# Effective hole mass and formation energy, computed for crystals of space group Amm2

So what's in the table: 11 crystals of space group Amm2, with effective hole mass and formation energy for each, worked out using PBE in the unnamed code.

| crystal | hole mass (mₑ) | formation energy (eV/atom) |
|---|---|---|
| ScNbPb2O6 | 0.632 | -2.2872 |
| Ba3CaZn2N4 | 0.760 | -0.4490 |
| MgZr4ZnO10 | 3.188 | -3.0361 |
| KLiAu2S2 | 1.046 | -0.6695 |
| SiSn3C4 | 0.275 | 0.5969 |
| NbSb2AsO10 | 1.859 | -1.4235 |
| Ba2VSbO6 | 1.832 | -2.4040 |
| Ga4AsP3 | 0.161 | -0.4060 |
| NaZr2BiO6 | 1.889 | -2.5572 |
| AlGa3P4 | 0.231 | -0.4825 |
| VGe2SbO6 | 1.244 | -1.4554 |

Formation energy and effective hole mass mostly pull in opposite directions in this table. One exception is KLiAu2S2 against ScNbPb2O6: KLiAu2S2 has the higher formation energy (-0.6695 eV/atom versus -2.2872 eV/atom), but its effective hole mass is larger, 1.046 mₑ versus 0.632 mₑ.

If you split off the 6 crystals that contain oxygen, their average formation energy is -2.1939 eV/atom, compared with -0.2820 eV/atom for the others. SiSn3C4 has the highest formation energy here, 0.5969 eV/atom. At the other end is MgZr4ZnO10, with -3.0361 eV/atom.